# Effective electron mass and minimum direct gap of crystals of space group R3

This table holds effective electron mass and minimum direct gap for 6 crystals of space group R3, all calculated in CP2K 2026.2 at the PBEsol level.

```
crystal   electron mass (mₑ)  minimum direct gap (eV)
Nb2SnO6                 4.51                     2.14
La5ScO9                 0.88                     3.82
Nb2PbO6                 3.86                     2.68
Nb2GeO6                 2.73                     2.02
Si3Ge3N8                0.36                     3.15
Y3AlO6                  0.51                     4.65
```

As a rule, the effective electron mass is smaller in crystals whose minimum direct gap is larger. Nb2SnO6 and Nb2GeO6 break the pattern. Minimum direct gap: 2.14 eV for Nb2SnO6, 2.02 eV for Nb2GeO6. Effective electron mass: 4.51 mₑ for Nb2SnO6, 2.73 mₑ for Nb2GeO6, so the effective electron mass of Nb2SnO6 is larger. At the top of the minimum direct gap range is Y3AlO6 with 4.65 eV. At the bottom is Nb2GeO6 with 2.02 eV.